### Tin-doped crystals: maximum atomic spin moment and maximum gap near the Fermi level

We tabulate the maximum atomic spin moment and maximum gap near the Fermi level for 17 tin-doped crystals. Every entry was calculated. The method is HSE06, and the program is VASP. The crystal structures were relaxed beforehand with r2SCAN.

| crystal | crystal structure | defect | max. spin moment of an atom (μB) | max. gap near the Fermi level (eV) |
|---|---|---|---|---|
| AlAgSiO4 | I-4 | Sn-doped, cell of 35 atoms | 0.270 | 2.35 |
| LiNbO3 | R-3 | Sn-doped, cell of 40 atoms | 0.245 | 4.46 |
| InS | – | Sn-doped, sheet, cell of 36 atoms | 0.121 | 1.75 |
| YAlO3 | Pnma | Sn-doped, cell of 40 atoms | 0.401 | 4.58 |
| Na4HgP2 | R-3m | Sn-doped, cell of 28 atoms | 0.392 | 0.59 |
| MnNiF6 | R-3 | Sn-doped, cell of 32 atoms | 2.956 | 3.45 |
| InAg2BiS4 | Pmn2_1 | Sn-doped, cell of 32 atoms | 0.176 | 0.92 |
| KNbO3 | Amm2 | Sn-doped, cell of 40 atoms | 0.073 | 3.37 |
| MgGeP2 | I-42d | Sn-doped, cell of 32 atoms | 0.323 | 0.88 |
| Al2In3P5 | R3m | Sn-doped, cell of 30 atoms | 0.160 | 0.87 |
| AlS | – | Sn-doped, sheet, cell of 36 atoms | 0.186 | 2.36 |
| Al2Hg3S6 | R3 | Sn-doped, cell of 33 atoms | 0.193 | 0.81 |
| Ba2NbFeO6 | Fm-3m | Sn-doped, cell of 40 atoms | 4.232 | 1.95 |
| CdGeP2 | I-42d | Sn-doped, cell of 32 atoms | 0.287 | 1.61 |
| CdSiP2 | I-42d | Sn-doped, cell of 32 atoms | 0.000 | 0.72 |
| CdSe | wurtzite | Sn-doped, cell of 36 atoms | 0.531 | 0.35 |
| Ba3Nb2O8 | R-3m | Sn-doped, cell of 26 atoms | 0.301 | 4.45 |

Of all crystals here, Sn-doped YAlO3 has the largest maximum gap near the Fermi level. Its value is 4.58 eV. The smallest maximum gap near the Fermi level is that of Sn-doped CdSe, at 0.35 eV. The maximum gap near the Fermi level and the maximum atomic spin moment seem unrelated in this set. Split the table by whether the crystals contain oxygen. The 6 that do have a mean maximum gap near the Fermi level of 3.53 eV. The rest have 1.30 eV.